For 7 crystals of space group P4/mmm that contain tin I have computed the formation energy, lattice parameter a and band gap with optB88-vdW, using SIESTA. The results are collected in the table below. The mean atomic mass is derived from the formula of each crystal and not from the calculations.

| crystal | formation energy (eV/atom) | a (Å) | band gap (eV) | mean atomic mass (u) |
|---|---|---|---|---|
| CaCdSn2 | -0.44 | 4.786 | 0.000 | 97.48 |
| CaZnSn2 | -0.37 | 4.659 | 0.000 | 85.72 |
| BaSn3Pb2O9 | -1.90 | 4.168 | 0.280 | 70.12 |
| BaSr2Sn3O9 | -2.52 | 4.149 | 0.309 | 54.18 |
| Ba3Ti2SnO9 | -3.21 | 4.088 | 1.732 | 51.36 |
| Sr3Ti2SnO9 | -3.22 | 4.004 | 1.849 | 41.42 |
| Ca3Ti2SnO9 | -3.11 | 3.954 | 1.880 | 31.91 |

The largest lattice parameter a in the table belongs to CaCdSn2 and the smallest to Ca3Ti2SnO9. The ranking by lattice parameter a coincides fully with the ranking by mean atomic mass. Going down the group in the series Ca3Ti2SnO9 3.954 Å, Sr3Ti2SnO9 4.004 Å, Ba3Ti2SnO9 4.088 Å, I find that the lattice parameter a increases at every step. The 3 crystals that contain titanium have a mean lattice parameter a of 4.015 Å, the others one of 4.441 Å.

Whether all of these crystals can be synthesised is not something these calculations reveal, and some of them exist only on paper.